## Values of minimum direct gap and effective electron mass calculated for crystals that contain germanium

Below are the minimum direct gap and effective electron mass of 11 crystals that contain germanium, obtained from optB88-vdW calculations in VASP 6.6.1. The crystal structures had been relaxed beforehand with PBE.

```
crystal     structure  minimum direct gap (eV)  electron mass (mₑ)
ZrGeO4          P-4m2                     0.99               0.256
SiGe              R3m                     0.67               0.260
GeSnTeSe          R3m                     0.46               0.281
Ti2Ge3SnO9     P4/mmm                     2.17               0.307
GePb2O6          C222                     0.69               0.329
MgGeO3           C2/m                     2.76               0.348
ZrGe3O8         P-4m2                     2.45               0.369
Y2GeSnO7           Cm                     3.35               0.456
SiGeSnO6           P2                     2.66               0.475
Si2GeO6            C2                     4.83               0.533
ZrSiGeO6           P2                     4.39               0.778
```

Ordered by effective electron mass, the crystals fall roughly into the same order of minimum direct gap. GeSnTeSe is an exception: its effective electron mass is larger than that of ZrGeO4 (0.281 mₑ against 0.256 mₑ), yet its minimum direct gap is smaller (0.46 eV against 0.99 eV). The 4 crystals that contain silicon have a mean effective electron mass of 0.512 mₑ, the others one of 0.335 mₑ.

Calculations of this kind do not show whether all of these crystals can be made, and some of them exist only on paper.